This table covers 11 point defects in crystals that contain oxygen. Listed are maximum atomic spin moment and maximum gap near the Fermi level, calculated at the rev-vdW-DF2 level with VASP. The calculations used structures previously relaxed with r2SCAN.

```
crystal    crystal structure                             defect  max. spin moment of an atom (μB)  max. gap near the Fermi level (eV)
CaSnO3                   R-3                           12.5% Ga                             0.098                                3.14
Ba2ZrPbO6               I4/m                            16.7% N                             0.547                                1.04
Ca2SnO4                 Pbam          C-doped, cell of 56 atoms                             0.789                                1.00
Ag3SeNO3                 R3c          P-doped, cell of 32 atoms                             0.183                                0.69
CaSeO4                I4_1/a       Se vacancy, cell of 23 atoms                             0.461                                1.31
CaO                rock salt         Ge-doped, cell of 54 atoms                             0.680                                1.47
LuScSi2O7                 C2  Lu interstitial, cell of 34 atoms                             0.209                                3.61
SnPb3O6                  R-3                           16.7% In                             0.092                                0.95
HfTiO4                P2_1/m          N-doped, cell of 24 atoms                             0.471                                2.44
BaZrO3      cubic perovskite          P-doped, cell of 40 atoms                             0.305                                1.45
ThO2                fluorite          F-doped, cell of 24 atoms                             0.069                                4.19
```

Across these crystals, maximum atomic spin moment and maximum gap near the Fermi level vary without a clear connection. The largest maximum gap near the Fermi level in the table belongs to F-doped ThO2 at 4.19 eV, the smallest to P-doped Ag3SeNO3 at 0.69 eV.